## Energy above the bulk, ionisation energy and band gap of sheets that contain iodine

The energy above the bulk, ionisation energy and band gap of 20 sheets that contain iodine are given below. Each value is a calculated result. The calculations used PBE+D3(BJ) in GPAW 26.7.0.

```
crystal            form  energy above the bulk (J/m²)  ionisation energy (eV)  band gap (eV)
TiPbI3Cl3  single layer                          0.19                   6.320          1.219
PbI2       single layer                          0.20                   6.321          2.570
CaPb3I8        2 layers                          0.20                   6.323          2.728
MgPb3I8        2 layers                          0.21                   6.081          2.506
CdPbI4         2 layers                          0.21                   6.091          2.161
BiI3           3 layers                          0.22                   6.352          2.409
AsI3           3 layers                          0.22                   6.040          1.993
MgCdI4         4 layers                          0.23                   6.236          2.275
HgI2           3 layers                          0.24                   5.987          1.371
Ga2Te2ICl      4 layers                          0.24                   5.627          1.501
InTeI      single layer                          0.24                   6.021          1.988
AlCuI4     single layer                          0.26                   4.692          0.535
NiI2           2 layers                          0.29                   5.094          0.173
YIO            2 layers                          0.30                   6.242          3.485
BiIO           2 layers                          0.31                   6.276          1.568
LiAuI4         2 layers                          0.32                   5.990          0.644
NaGeI3         2 layers                          0.32                   5.935          2.610
AgI            3 layers                          0.33                   5.453          1.476
CuAgI2         2 layers                          0.34                   4.976          1.432
CuI            5 layers                          0.37                   4.590          1.593
```

Crystals with a higher energy above the bulk mostly have a lower ionisation energy. This is a tendency, not a strict rule. An exception: BiIO has an energy above the bulk of 0.31 J/m², above the 0.22 J/m² of AsI3. Its ionisation energy, 6.276 eV, is higher than the 6.040 eV of AsI3. The energy above the bulk ranges from 0.19 J/m² to 0.37 J/m². The low end is TiPbI3Cl3. The high end is CuI.